# Calculated values of electron affinity, band gap and ionisation energy across films with (001) faces

We report the electron affinity, band gap and ionisation energy of 6 films with (001) faces. Every value results from a calculation with r2SCAN in VASP 6.6.1. The geometries stem from an earlier relaxation at the PBEsol level.

```
crystal       crystal structure             film  electron affinity (eV)  band gap (eV)  ionisation energy (eV)
PbS(001)              rock salt            8.9 Å                   3.324            1.2                    4.50
Si(001)                 diamond  5.4 Å, H-capped                   3.306            2.3                    5.56
TiGe2O6(001)                 C2           17.3 Å                   4.049            4.5                    8.59
CsI(001)              rock salt           15.3 Å                   1.101            4.6                    5.70
ZrO2(001)                P2_1/c            5.2 Å                   2.983            4.4                    7.41
KSbF6(001)                Fm-3m            4.5 Å                   3.567            6.3                    9.91
```

Of all entries, KSbF6(001) shows the largest band gap, at 6.3 eV, while PbS(001) shows the smallest band gap, at 1.2 eV. The ionisation energy and the band gap follow a common trend: where the ionisation energy is higher, the band gap is usually larger too. TiGe2O6(001) and CsI(001) illustrate a departure: the ionisation energy is 8.59 eV for TiGe2O6(001) and 5.70 eV for CsI(001), but the band gap of TiGe2O6(001) (4.5 eV) is smaller than that of CsI(001) (4.6 eV).